Calculated band gap and mean nearest-neighbour distance of films with (10-10) faces that contain oxygen

Each row is one of 14 films with (10-10) faces that contain oxygen. The columns give the band gap and mean nearest-neighbour distance. These were calculated in the unnamed code with PBEsol.

| crystal | crystal structure | film | band gap (eV) | mean nearest-neighbour distance (Å) |
|---|---|---|---|---|
| Ti6NO(10-10) | P-31c | 8.9 Å | 0.0 | 2.026 |
| Hf2CO(10-10) | R-3m | 3.7 Å | 0.0 | 2.092 |
| ZrO(10-10) | P-62m | 16.7 Å | 0.0 | 2.170 |
| Mg3NiO4(10-10) | – | 12 Å, Ni at the surface | 0.0 | 1.946 |
| CrAg2O2(10-10) | P-3m1 | 10.1 Å | 0.0 | 2.036 |
| CdO(10-10) | wurtzite | 9.4 Å | 0.4 | 2.122 |
| AlInCu2O4(10-10) | P-3m1 | 13.3 Å | 0.4 | 1.881 |
| ZnO(10-10) | wurtzite | 14.0 Å | 0.8 | 1.926 |
| MgZnO2(10-10) | R-3m | 4.3 Å | 0.9 | 1.890 |
| WTeO6(10-10) | R-3 | 7.3 Å | 1.0 | 1.812 |
| AlAgO2(10-10) | P6_3/mmc | 12.5 Å | 1.2 | 1.938 |
| ZrGe2O6(10-10) | P-31m | 12.7 Å | 2.7 | 1.868 |
| MgO(10-10) | – | 12 Å, Mg at the surface | 3.1 | 1.996 |
| SiO2(10-10) | P3_121 | 5.7 Å | 3.4 | 1.588 |

The mean nearest-neighbour distance and the band gap tend to move in opposite directions. A larger mean nearest-neighbour distance mostly goes with a smaller band gap. One exception is MgO(10-10). It has a larger mean nearest-neighbour distance than AlInCu2O4(10-10) (1.996 Å against 1.881 Å), but a larger band gap (3.1 eV against 0.4 eV). A further exception is CdO(10-10) compared with Mg3NiO4(10-10). The mean nearest-neighbour distance of CdO(10-10) is larger, 2.122 Å compared with 1.946 Å. Yet its band gap, 0.4 eV, is larger than the 0.0 eV of Mg3NiO4(10-10).